C-axis Drude plasma energy, product of resistivity and mean free path, minimum optical phonon frequency and maximum zone-centre phonon frequency without LO shift of crystals of space group P-6m2

The data set covers 11 crystals of space group P-6m2. For each of them it gives the c-axis Drude plasma energy, product of resistivity and mean free path, minimum optical phonon frequency and maximum zone-centre phonon frequency without LO shift, calculated with PBE using VASP.

```json
[
  {"crystal": "Cu2PdSn", "c-axis Drude plasma energy (eV)": 6.9, "resistivity × mean free path (×10⁻¹⁶ Ω m²)": 8.822, "min. optical phonon at Γ (cm⁻¹)": 72.11, "max. phonon at Γ, no LO shift (cm⁻¹)": 260},
  {"crystal": "ZrWGe2", "c-axis Drude plasma energy (eV)": 4.6, "resistivity × mean free path (×10⁻¹⁶ Ω m²)": 10.760, "min. optical phonon at Γ (cm⁻¹)": 123.45, "max. phonon at Γ, no LO shift (cm⁻¹)": 262},
  {"crystal": "Cu2SnBi", "c-axis Drude plasma energy (eV)": 6.5, "resistivity × mean free path (×10⁻¹⁶ Ω m²)": 9.862, "min. optical phonon at Γ (cm⁻¹)": 77.83, "max. phonon at Γ, no LO shift (cm⁻¹)": 196},
  {"crystal": "ZrMoN2", "c-axis Drude plasma energy (eV)": 2.8, "resistivity × mean free path (×10⁻¹⁶ Ω m²)": 14.619, "min. optical phonon at Γ (cm⁻¹)": 120.49, "max. phonon at Γ, no LO shift (cm⁻¹)": 597},
  {"crystal": "VWC2", "c-axis Drude plasma energy (eV)": 7.4, "resistivity × mean free path (×10⁻¹⁶ Ω m²)": 8.492, "min. optical phonon at Γ (cm⁻¹)": 242.51, "max. phonon at Γ, no LO shift (cm⁻¹)": 739},
  {"crystal": "AgSn3", "c-axis Drude plasma energy (eV)": 6.0, "resistivity × mean free path (×10⁻¹⁶ Ω m²)": 10.011, "min. optical phonon at Γ (cm⁻¹)": 24.51, "max. phonon at Γ, no LO shift (cm⁻¹)": 117},
  {"crystal": "ZrWC2", "c-axis Drude plasma energy (eV)": 4.3, "resistivity × mean free path (×10⁻¹⁶ Ω m²)": 25.767, "min. optical phonon at Γ (cm⁻¹)": 160.06, "max. phonon at Γ, no LO shift (cm⁻¹)": 726},
  {"crystal": "TaInO2", "c-axis Drude plasma energy (eV)": 1.4, "resistivity × mean free path (×10⁻¹⁶ Ω m²)": 15.816, "min. optical phonon at Γ (cm⁻¹)": 37.52, "max. phonon at Γ, no LO shift (cm⁻¹)": 547},
  {"crystal": "TaNbP2", "c-axis Drude plasma energy (eV)": 2.5, "resistivity × mean free path (×10⁻¹⁶ Ω m²)": 48.379, "min. optical phonon at Γ (cm⁻¹)": 182.55, "max. phonon at Γ, no LO shift (cm⁻¹)": 392},
  {"crystal": "ZrWSi2", "c-axis Drude plasma energy (eV)": 4.6, "resistivity × mean free path (×10⁻¹⁶ Ω m²)": 10.703, "min. optical phonon at Γ (cm⁻¹)": 141.95, "max. phonon at Γ, no LO shift (cm⁻¹)": 450},
  {"crystal": "Cu2AgSn", "c-axis Drude plasma energy (eV)": 7.7, "resistivity × mean free path (×10⁻¹⁶ Ω m²)": 8.231, "min. optical phonon at Γ (cm⁻¹)": 77.89, "max. phonon at Γ, no LO shift (cm⁻¹)": 246}
]
```

As a tendency, product of resistivity and mean free path drops as c-axis Drude plasma energy grows. Entries with a higher c-axis Drude plasma energy generally show a smaller product of resistivity and mean free path. Not every pair follows this. ZrWC2 has a higher c-axis Drude plasma energy than ZrMoN2, 4.3 eV against 2.8 eV, yet its product of resistivity and mean free path is larger: 25.767 ×10⁻¹⁶ Ω m² against 14.619 ×10⁻¹⁶ Ω m². Averaged over the 3 crystals that contain copper, the c-axis Drude plasma energy is 7.0 eV, against 4.2 eV for the rest. Of all entries, Cu2AgSn has the highest c-axis Drude plasma energy (7.7 eV) and TaInO2 the lowest (1.4 eV).